For 13 crystals of space group R-3c I calculated the minimum direct gaps with LDA, using FLEUR MaX-R8.1, and the following table sets out the results. For the structures I relied on a prior relaxation with PBEsol, a separate method from the one behind these numbers. One column differs from the others: the mean atomic mass is given by the formula, not by the calculations.

| crystal | mean atomic mass (u) | minimum direct gap (eV) |
|---|---|---|
| Cs6I4O | 120 | 1.98 |
| Cs6Br4O | 103 | 1.89 |
| Lu2O3 | 80 | 3.92 |
| LaInO3 | 60 | 2.93 |
| In2O3 | 56 | 1.12 |
| Ga2S3 | 47 | 0.63 |
| AlInO3 | 38 | 2.09 |
| Ga2O3 | 37 | 2.92 |
| GaF3 | 32 | 4.88 |
| Sc2O3 | 28 | 4.21 |
| ScF3 | 25 | 6.16 |
| AlF3 | 21 | 7.61 |
| Al2O3 | 20 | 6.07 |

I find the largest minimum direct gap for AlF3, at 7.61 eV, and the smallest for Ga2S3, at 0.63 eV. As a rough rule, the higher the mean atomic mass, the smaller the minimum direct gap, with some exceptions. I would point to Cs6I4O and Ga2S3 as a case that goes against this. Although Cs6I4O has the higher mean atomic mass (120 u, compared with 47 u), its minimum direct gap (1.98 eV) is larger than that of Ga2S3 (0.63 eV).